## Volume per atom and elastic constant C11 for a set of crystals that contain chromium

The table lists the volume per atom and elastic constant C11 of 11 crystals that contain chromium, as calculated with SevenNet-0 in SevenNet.

```
crystal     structure  volume per atom (Å³)  C11 (GPa)
CrW2MoN4         P3m1                 10.01      427.4
HfCrC2           R-3m                 10.44      305.6
ZrCrCN            R3m                 10.67      260.8
CrNi4            I4/m                 10.87      265.6
Ta3NbCr2C6         P3                 11.35      269.1
CrFeCoGe        F-43m                 11.65      225.1
Cr5Ni4Pt       P4/mmm                 11.84      389.6
TiCrPb2O6      P4/mmm                 12.29      195.2
ZnCrFeHg         P4mm                 14.73      145.2
HfNbCr2Mo4     P4/mmm                 15.87      189.6
LaCrPO         P4/nmm                 17.17      102.6
```

In most cases, the volume per atom is smaller where the elastic constant C11 is higher. An exception is formed by Cr5Ni4Pt and ZrCrCN: Cr5Ni4Pt has the higher elastic constant C11 (389.6 GPa against 260.8 GPa), yet its volume per atom is larger (11.84 Å³ against 10.67 Å³). The largest volume per atom in the table is found for LaCrPO (17.17 Å³), the smallest for CrW2MoN4 (10.01 Å³).